This table gives calculated values of the volume per atom and formation energy for 8 crystals that contain indium. All values come from MACE-MPA-0+D3(BJ) calculations run in MACE.

| crystal | volume per atom (Å³) | formation energy (eV/atom) |
|---|---|---|
| ScTa2InO8 (P2) | 12.0 | -2.9836 |
| Y3InN4 (C2/c) | 14.0 | -1.3801 |
| Ga5InAs3P3 (Pm) | 22.4 | -0.3258 |
| ScAl2InSe6 (Cm) | 23.7 | -0.9443 |
| In2S3 (P6_1) | 25.3 | -0.6397 |
| InAs (wurtzite) | 28.8 | -0.1907 |
| Ga3InSb4 (P-43m) | 30.2 | -0.0859 |
| InBi2SbTe6 (Pm) | 32.4 | -0.2225 |

The volume per atom ranges from 12.0 Å³ for ScTa2InO8 to 32.4 Å³ for InBi2SbTe6. Crystals with a larger volume per atom tend to have a higher formation energy as well. ScAl2InSe6 and Ga5InAs3P3 go against this tendency. The volume per atom is 23.7 Å³ for ScAl2InSe6 and 22.4 Å³ for Ga5InAs3P3, so it is larger for ScAl2InSe6, but the formation energy of ScAl2InSe6 is lower: -0.9443 eV/atom compared with -0.3258 eV/atom.